Maximum zone-centre phonon frequency without LO shift and minimum optical phonon frequency across crystals of space group I4/mmm

This data set contains 11 crystals of space group I4/mmm. For each, MACE with MACE-MPA-0 provides the calculated maximum zone-centre phonon frequency without LO shift and minimum optical phonon frequency.

<table>
<tr><th>crystal</th><th>max. phonon at Γ, no LO shift (cm⁻¹)</th><th>min. optical phonon at Γ (cm⁻¹)</th></tr>
<tr><td>Y2Al3N5</td><td>825.1</td><td>-336</td></tr>
<tr><td>Pb8Sb4H2O</td><td>817.1</td><td>-133</td></tr>
<tr><td>Y2MgO4</td><td>808.0</td><td>-103</td></tr>
<tr><td>ZrRu2N3</td><td>525.5</td><td>-281</td></tr>
<tr><td>ZnCd4O5</td><td>502.3</td><td>-135</td></tr>
<tr><td>Y2GeO4</td><td>398.7</td><td>-151</td></tr>
<tr><td>NbAl3</td><td>363.3</td><td>188</td></tr>
<tr><td>Al3Ni</td><td>356.4</td><td>132</td></tr>
<tr><td>La2NiS4</td><td>267.7</td><td>23</td></tr>
<tr><td>TaNb6</td><td>208.0</td><td>24</td></tr>
<tr><td>NdAu2Sn2</td><td>201.7</td><td>-44</td></tr>
</table>

At 188 cm⁻¹, the minimum optical phonon frequency of NbAl3 is the highest in the table. Y2Al3N5 sits at the other end with -336 cm⁻¹. In most cases, a crystal whose maximum zone-centre phonon frequency without LO shift is higher has a lower minimum optical phonon frequency. Compare NbAl3 with NdAu2Sn2: NbAl3 has a higher maximum zone-centre phonon frequency without LO shift (363.3 cm⁻¹ against 201.7 cm⁻¹), and still its minimum optical phonon frequency is higher (188 cm⁻¹ against -44 cm⁻¹). Averaged over the 3 crystals that contain yttrium, the minimum optical phonon frequency comes to -197 cm⁻¹. The other crystals give a mean of -28 cm⁻¹. In the table of phonon frequencies, the minus sign denotes an imaginary frequency. A structure with an imaginary frequency is not stable as it stands.